Computed maximum gap near the Fermi level and defect formation energy, point defects in crystals that contain sulfur

For 15 point defects in crystals that contain sulfur, the maximum gap near the Fermi level and defect formation energy below were calculated with rev-vdW-DF2 in VASP 6.6.1.

| crystal | crystal structure | defect | max. gap near the Fermi level (eV) | defect formation energy (eV) |
|---|---|---|---|---|
| Ge4TeSe2S | Pm | S-on-Se antisite (site 1 of 2), cell of 32 atoms | 0.665 | -0.235 |
| PdPtSe2S2 | P2_1/c | Se-on-S antisite, cell of 24 atoms | 0.250 | 0.210 |
| Ge2SeS | Pmn2_1 | Se-on-S antisite, cell of 32 atoms | 0.814 | 0.295 |
| SnS2 | CdI2 type | H interstitial, cell of 28 atoms | 1.005 | 0.727 |
| PtSnSe2S2 | Pm | S vacancy (next to 1 Pt and 2 Sn), cell of 23 atoms | 0.499 | 1.895 |
| Hg2SO4 | P2/c | S vacancy, cell of 27 atoms | 1.142 | 7.970 |
| WMo3Se7S | P3m1 | S-on-Se antisite (site 2 of 7), cell of 36 atoms | 0.612 | -0.508 |
| WSeS | P-6m2 | W-on-S antisite, cell of 24 atoms | 0.230 | 6.419 |
| Sn4SeS7 | Cm | S vacancy (site 3 of 7), cell of 23 atoms | 0.444 | 1.628 |
| ZnCdHgS3 | C2 | Hg-on-S antisite (site 1 of 4), cell of 24 atoms | 0.494 | 2.152 |
| ZnIn2S4 | R3m | Zn-on-In antisite (4-fold site), cell of 28 atoms | 0.874 | -0.083 |
| MoSeS | P-6m2 | S interstitial, cell of 25 atoms | 0.367 | 2.180 |
| ZnPbS2 | P6_3mc | Pb-on-S antisite (4-fold site), cell of 32 atoms | 0.319 | 2.810 |
| PtSn2Se2S4 | P-3m1 | Pt-on-Sn antisite, cell of 36 atoms | 0.395 | -0.290 |
| Sn2SeS3 | P3m1 | Kr interstitial, cell of 25 atoms | 0.460 | 2.747 |

Sorting by defect formation energy does not sort the crystals by maximum gap near the Fermi level in any clear way. The defect formation energy ranges from -0.508 eV for the S-on-Se antisite in WMo3Se7S to 7.970 eV for the S vacancy in Hg2SO4.

All defects are neutral. Their energies refer to atoms exchanged with the pure elements.